### Calculated net spin moment per atom and band gap of crystals that contain manganese

In a series of SIESTA 5.4.2 calculations with PBEsol+U, the net spin moment per atom and band gap were determined for 10 crystals that contain manganese, and the table summarizes the outcome. The crystal structures were taken from an earlier relaxation with PBE. The mean atomic mass listed for each crystal follows from its formula alone and does not come from the calculations.

<table>
<tr><th>crystal</th><th>structure</th><th>net moment per atom (μB)</th><th>mean atomic mass (u)</th><th>band gap (eV)</th></tr>
<tr><td>Ti2MnZnO6</td><td>R3</td><td>0.50</td><td>31.2</td><td>2.2</td></tr>
<tr><td>SrMnF4</td><td>I4/mcm</td><td>0.83</td><td>36.4</td><td>3.3</td></tr>
<tr><td>MnZnF4</td><td>P4/mmm</td><td>0.83</td><td>32.7</td><td>2.5</td></tr>
<tr><td>LiNbMnO4</td><td>P4_322</td><td>0.71</td><td>31.3</td><td>2.4</td></tr>
<tr><td>NaMnAsO4</td><td>Pnma</td><td>0.71</td><td>31.0</td><td>1.6</td></tr>
<tr><td>Ta2Mn2O7</td><td>Fd-3m</td><td>0.91</td><td>53.1</td><td>1.9</td></tr>
<tr><td>Ti2MnNiO6</td><td>R3</td><td>0.30</td><td>30.5</td><td>1.9</td></tr>
<tr><td>Mg4MnO5</td><td>R-3m</td><td>0.50</td><td>23.2</td><td>2.5</td></tr>
<tr><td>HfMnO3</td><td>R3c</td><td>0.00</td><td>56.3</td><td>3.5</td></tr>
<tr><td>MgMnF4</td><td>P4/mmm</td><td>0.83</td><td>25.9</td><td>3.7</td></tr>
</table>

- Comparing the band gap with the mean atomic mass, we find no consistent pattern in these data.
- If only the 7 crystals that contain oxygen are considered, the average band gap is 2.3 eV, whereas the other crystals give an average of 3.2 eV.
- Of all the crystals listed, MgMnF4 shows the largest band gap (3.7 eV) and NaMnAsO4 the smallest (1.6 eV).